### Density and volume per atom across crystals of space group P-6m2

The table covers 11 crystals of space group P-6m2. Each row gives the density and volume per atom as calculated with PBEsol in VASP 6.6.1.

| crystal | density (g/cm³) | volume per atom (Å³) |
|---|---|---|
| Ti6AlSn | 5.36 | 16.75 |
| Ga2Cu3Ag3 | 9.46 | 14.34 |
| InAg3 | 10.03 | 18.15 |
| Fe2AsI | 7.39 | 17.61 |
| Zr5TiN6 | 7.13 | 11.41 |
| Al2Ni7Pb2 | 9.73 | 13.64 |
| ScTi4AlN2 | 4.40 | 13.76 |
| KLaF4 | 5.17 | 13.59 |
| Ba2Sc2As2C | 4.71 | 26.51 |
| CaScGeH | 3.51 | 18.79 |
| ZrMoCS | 7.00 | 13.72 |

In this table the density and the volume per atom show no clear relation. For reference: density equals mean atomic mass over volume per atom. Taking the mass in u and the volume in Å³, the factor 1.6605 converts the ratio to g/cm³.